Calculated band gap, ionisation energy and surface energy relative to the bulk and H2 of films that contain silicon

We ran PBE calculations in Quantum ESPRESSO for 7 films that contain silicon. The table shows the resulting band gap, ionisation energy and surface energy relative to the bulk and H2.

| crystal | crystal structure | film | band gap (eV) | ionisation energy (eV) | surface energy against bulk and H2 (J/m²) |
|---|---|---|---|---|---|
| SiGe2(100) | I-4m2 | 4.0 Å, H-capped | 2.0 | 4.994 | 0.209 |
| SiSn(100) | Pmm2 | 10.7 Å, H-capped | 0.8 | 4.527 | 0.204 |
| Si7Ge(010) | Cmm2 | 14.2 Å, H-capped | 0.5 | 4.449 | 0.399 |
| SiC(10-10) | P6_3mc | 8.1 Å, H-capped | 2.8 | 5.038 | -0.092 |
| SiGe5(010) | Imm2 | 18.2 Å, H-capped | 0.5 | 4.361 | 0.329 |
| SiGe(10-10) | wurtzite | 10.3 Å, H-capped | 0.9 | 4.441 | 0.200 |
| Si5Ge(100) | Imm2 | 7.8 Å, H-capped | 1.2 | 4.729 | 0.137 |

- Across the table, the surface energy relative to the bulk and H2 ranges from -0.092 J/m² for SiC(10-10) to 0.399 J/m² for Si7Ge(010).
- The surface energy relative to the bulk and H2 and the band gap mostly run against each other: a higher surface energy relative to the bulk and H2 usually means a smaller band gap.
- SiGe2(100) is an exception. Its surface energy relative to the bulk and H2 is higher than that of SiGe(10-10) (0.209 J/m² against 0.200 J/m²), but its band gap is larger (2.0 eV against 0.9 eV).